Calculated density of states near the Fermi level and defect formation energy for indium vacancies

Here are 12 indium vacancies. The columns show density of states near the Fermi level and defect formation energy. These are calculated values. The method is PBEsol, and the program is VASP 6.6.1.

| crystal | crystal structure | defect | DOS within 0.4 eV of the Fermi level (states/eV per atom) | defect formation energy (eV) |
|---|---|---|---|---|
| La3InC | Pm-3m | In vacancy, cell of 39 atoms | 0.80 | 2.8 |
| ZrTiInC | P-6m2 | In vacancy (next to 6 In and 6 Zr), cell of 31 atoms | 0.45 | 2.6 |
| Sc3In | Cu3Au type | In vacancy, cell of 31 atoms | 1.57 | 2.6 |
| Ti4In2CN | P-3m1 | In vacancy, cell of 31 atoms | 0.53 | 2.5 |
| GaIn2SbAs2 | P3m1 | In vacancy (next to 3 As and 1 Sb), cell of 23 atoms | 0.35 | 2.5 |
| ScNbInC | P-6m2 | In vacancy (next to 6 In and 6 Sc), cell of 31 atoms | 0.40 | 1.7 |
| In2Au2BiSb | P-4m2 | In vacancy (site 1 of 2), cell of 23 atoms | 0.42 | 1.1 |
| GaIn5As6 | Amm2 | In vacancy (next to 6 As), cell of 23 atoms | 0.35 | 0.8 |
| TaInSe2 | P-6m2 | In vacancy, cell of 35 atoms | 0.44 | 0.7 |
| InCu3O2 | R-3m | In vacancy, cell of 23 atoms | 0.17 | 0.6 |
| MgIn2 | I4/mmm | In vacancy, cell of 26 atoms | 0.43 | 0.4 |
| InBP2 | R3m | In vacancy, cell of 27 atoms | 0.17 | -0.3 |

There is a trend here. Where the defect formation energy is higher, the density of states near the Fermi level is mostly higher as well. Not every pair fits. The In vacancy in GaIn2SbAs2 has the higher defect formation energy, 2.5 eV compared with 0.7 eV for the In vacancy in TaInSe2. Its density of states near the Fermi level, 0.35 states/eV per atom, is lower than the 0.44 states/eV per atom of the In vacancy in TaInSe2.

The defect energies are for neutral defects. The reference for exchanged atoms is the pure elements.